# Values of volume per atom, minimum optical phonon frequency and density for crystals of two elements

For each of 10 crystals of two elements, the table gives the volume per atom, minimum optical phonon frequency and density as calculated with MACE-MPA-0 in MACE 0.3.16.

| crystal | structure | volume per atom (Å³) | min. optical phonon at Γ (cm⁻¹) | density (g/cm³) |
|---|---|---|---|---|
| Ta3Pd | Pm-3n | 17.042 | 79.25 | 15.8 |
| AlW | Cmmm | 15.323 | 80.55 | 11.4 |
| Co3Ni | P4/mmm | 10.932 | 146.45 | 8.9 |
| Ti3Ru2 | I4/mmm | 14.854 | 120.21 | 7.7 |
| FeGe2 | P4/mmm | 14.483 | 111.47 | 7.7 |
| LaGa2 | P6/mmm | 24.179 | 40.80 | 6.4 |
| GeC | P6_3mc | 12.385 | 108.45 | 5.7 |
| SnC7 | P-43m | 7.686 | 235.75 | 5.5 |
| NaSb | P4/mmm | 26.494 | 95.76 | 4.5 |
| Na3Bi | Fm-3m | 28.388 | 69.75 | 4.1 |

- A larger volume per atom mostly goes with a lower minimum optical phonon frequency in these crystals.
- Counter to this, Ti3Ru2 combines a larger volume per atom than GeC (14.854 Å³ against 12.385 Å³) with a higher minimum optical phonon frequency (120.21 cm⁻¹ against 108.45 cm⁻¹).
- Of the crystals listed, SnC7 has the highest minimum optical phonon frequency (235.75 cm⁻¹) and LaGa2 the lowest (40.80 cm⁻¹).